Listed below are 12 crystals of space group Fm-3m with their elastic constant C44, density and elastic constant C11. All values were calculated with PBE, using GPAW.

```json
[
  {"crystal": "Ti3Ta", "C44 (GPa)": 35.07, "density (g/cm³)": 7.73, "C11 (GPa)": 134},
  {"crystal": "Mn3Al", "C44 (GPa)": 136.06, "density (g/cm³)": 6.81, "C11 (GPa)": 239},
  {"crystal": "Ba2TiNbO6", "C44 (GPa)": 100.33, "density (g/cm³)": 6.27, "C11 (GPa)": 291},
  {"crystal": "Ba2LaNbO6", "C44 (GPa)": 23.66, "density (g/cm³)": 5.98, "C11 (GPa)": 238},
  {"crystal": "Cs2GaAgF6", "C44 (GPa)": 15.78, "density (g/cm³)": 5.10, "C11 (GPa)": 47},
  {"crystal": "Li3Pb", "C44 (GPa)": 31.86, "density (g/cm³)": 5.04, "C11 (GPa)": 35},
  {"crystal": "Li3Bi", "C44 (GPa)": 40.76, "density (g/cm³)": 5.01, "C11 (GPa)": 39},
  {"crystal": "Cs2NaGaF6", "C44 (GPa)": 22.28, "density (g/cm³)": 4.52, "C11 (GPa)": 48},
  {"crystal": "Cs2AlAgBr6", "C44 (GPa)": 10.06, "density (g/cm³)": 4.46, "C11 (GPa)": 26},
  {"crystal": "Li3Sb", "C44 (GPa)": 47.57, "density (g/cm³)": 3.36, "C11 (GPa)": 46},
  {"crystal": "Li3Ag", "C44 (GPa)": 20.32, "density (g/cm³)": 3.15, "C11 (GPa)": 28},
  {"crystal": "Li3In", "C44 (GPa)": 27.12, "density (g/cm³)": 3.07, "C11 (GPa)": 33}
]
```

A higher density tends to go with a higher elastic constant C11, though not in every case. Not every pair follows the tendency. Ti3Ta has a higher density than Ba2TiNbO6 (7.73 g/cm³ and 6.27 g/cm³), but its elastic constant C11 is lower (134 GPa and 291 GPa). Li3Pb and Cs2NaGaF6 give one more counter-example. With the higher density of the two, 5.04 g/cm³ against 4.52 g/cm³, Li3Pb still has the lower elastic constant C11: 35 GPa against 48 GPa. Of the crystals listed, Ti3Ta has the highest density (7.73 g/cm³). The lowest belongs to Li3In (3.07 g/cm³). Taking the 5 crystals that contain lithium, the density averages 3.93 g/cm³, against 5.84 g/cm³ for the remainder.